Calculated change in volume per atom and distance to the site's neighbours of point defects in crystals that contain selenium

Here are the calculated change in volume per atom and distance to the site's neighbours of 9 point defects in crystals that contain selenium. Method: PBEsol, run in VASP.

```
crystal,crystal structure,defect,change in volume (%),mean distance to neighbours (Å)
Pb6Te5Se,P-3m1,"Na-doped, cell of 36 atoms",-0.991,3.1574
Cd3Te2Se,P3m1,"I-doped, cell of 36 atoms",2.445,3.0617
Pb2SeS,R-3m,14.3% P,-0.720,2.8910
Zn3CdSeS3,Pm,"Bi-doped, +1% biaxial strain in the (001) plane, cell of 32 atoms",1.493,2.6517
FeSe2,Pnnm,"I-doped, cell of 24 atoms",2.828,2.5205
Zn2Cd2SeS3,Cm,"Ga-doped, cell of 32 atoms",-0.314,2.4220
Cr2CuSe4,spinel,"Al-doped, cell of 28 atoms",2.168,2.3988
Mg3Se2S,Imm2,"Cu-doped, cell of 30 atoms",-1.570,2.3830
ZnHgSeS,P3m1,"P-doped, cell of 36 atoms",-0.968,2.3120
```

Knowing the distance to the site's neighbours of a crystal here does not tell much about its change in volume per atom. Al-doped Cr2CuSe4 and Cu-doped Mg3Se2S match closely in distance to the site's neighbours, at 2.3988 Å and 2.3830 Å. In change in volume per atom they differ clearly, at 2.168 % and −1.570 %.